Crystals of space group Pm-3m: calculated shear modulus and longitudinal speed of sound

The following table gives shear modulus and longitudinal speed of sound for 10 crystals of space group Pm-3m. The values were obtained with PET-OMAD-S, as implemented in UPET 0.3.1. Unlike the other columns, the mean atomic mass requires no calculation beyond the formula.

```
crystal,shear modulus (GPa),longitudinal speed of sound (km/s),mean atomic mass (u)
HfTi3CN3,168.2,7.8,47.02
Mg4TeS3,43.5,6.0,40.12
Y4BiAs3,42.9,4.5,98.67
CaCd3F8,31.0,5.1,44.11
La3YS4,29.8,4.5,79.23
Na8SO3,23.8,5.7,22.00
Pb4Se3S,22.6,3.1,137.22
NaLi3H4,22.4,8.2,5.98
ZnCd3Te4,21.8,3.5,114.13
Rb4IBr3,6.5,2.5,88.56
```

In general, the longitudinal speed of sound is lower where the mean atomic mass is higher. HfTi3CN3 does not follow this tendency: its mean atomic mass is higher than that of Na8SO3 (47.02 u compared with 22.00 u), yet its longitudinal speed of sound is higher (7.8 km/s compared with 5.7 km/s). NaLi3H4 shows the highest longitudinal speed of sound in the table, 8.2 km/s, while Rb4IBr3 shows the lowest, 2.5 km/s.